# Crystals of space group P3m1: computed density and volume per atom

We calculate the density and volume per atom of 11 crystals of space group P3m1 with PBE, using VASP, and collect the results in the table below. The mean atomic mass does not come from the calculations. It follows from the formula. We expect PBE to overestimate volumes slightly, which makes the densities come out slightly low.

| crystal | mean atomic mass (u) | density (g/cm³) | volume per atom (Å³) |
|---|---|---|---|
| MgHg3Se2S2 | 106.02 | 6.31 | 27.920 |
| SiGeSn | 73.14 | 4.57 | 26.576 |
| Ca2Zn2SeS3 | 48.26 | 3.04 | 26.348 |
| LiAuCl2 | 68.70 | 4.84 | 23.592 |
| HfTaAl2 | 103.35 | 9.29 | 18.470 |
| Ta2CuAgS4 | 82.69 | 7.89 | 17.394 |
| PdPtSi | 109.86 | 11.73 | 15.553 |
| Ni2CuPb | 97.03 | 11.21 | 14.369 |
| Al2GaN3 | 27.62 | 4.16 | 11.020 |
| ZrTiN2 | 41.78 | 6.37 | 10.884 |
| AlB2PN2 | 17.93 | 3.08 | 9.683 |

PdPtSi gives the highest density, 11.73 g/cm³. At the other end, Ca2Zn2SeS3 gives 3.04 g/cm³. In most cases a higher density comes with a higher mean atomic mass. A comparison of ZrTiN2 and SiGeSn runs against this tendency. ZrTiN2 has the higher density of the two (6.37 g/cm³ against 4.57 g/cm³), while its mean atomic mass (41.78 u) is lower than that of SiGeSn (73.14 u). Density is mean atomic mass over volume per atom. The atoms of SiGeSn are heavier than those of ZrTiN2, but they also take up more room, 26.576 Å³ against 10.884 Å³. This larger volume makes SiGeSn the less dense crystal. Another exception concerns Ta2CuAgS4 and MgHg3Se2S2. The density of Ta2CuAgS4 reaches 7.89 g/cm³, while that of MgHg3Se2S2 is 6.31 g/cm³, but the mean atomic mass of Ta2CuAgS4 is lower at 82.69 u compared with 106.02 u for MgHg3Se2S2. The crystal MgHg3Se2S2 is less dense than Ta2CuAgS4 even though its atoms are heavier. The reason is that they take up more room, 27.920 Å³ per atom against 17.394 Å³, and density is the mean atomic mass divided by the volume per atom. The 3 crystals that contain nitrogen have a mean density of 4.54 g/cm³, and the others have one of 7.36 g/cm³. The density barely separates MgHg3Se2S2 (6.31 g/cm³) from ZrTiN2 (6.37 g/cm³), while the mean atomic mass does: 106.02 u against 41.78 u.